### Computed values for crystals that contain selenium: mean nearest-neighbour distance and density

The table lists the mean nearest-neighbour distance and density of 9 crystals that contain selenium, calculated with PET-MAD-S 1.6 in UPET 0.3.1.

```
crystal,structure,mean nearest-neighbour distance (Å),density (g/cm³)
Cu6SeS5,P3m1,2.226,5.0
Mg2Zn2TeSeS2,Pm,2.448,3.9
Be2Cd2Te3Se,R3m,2.469,5.4
GaCuTeSe,I2_12_12_1,2.474,5.7
MgCd3SeS3,P3m1,2.538,4.4
SnSe2,Fdd2,2.547,4.9
LaNbSe4,P-4m2,2.769,5.8
HfSn3Se8,Pm-3m,2.834,6.4
K6SeC,P-6m2,3.138,2.0
```

The largest mean nearest-neighbour distance belongs to K6SeC, at 3.138 Å. The smallest mean nearest-neighbour distance belongs to Cu6SeS5, at 2.226 Å. Comparing the mean nearest-neighbour distance with the density, no clear pattern appears in these data. Mg2Zn2TeSeS2 and GaCuTeSe have nearly the same mean nearest-neighbour distance (2.448 Å and 2.474 Å), but clearly different values of density: 3.9 g/cm³ and 5.7 g/cm³.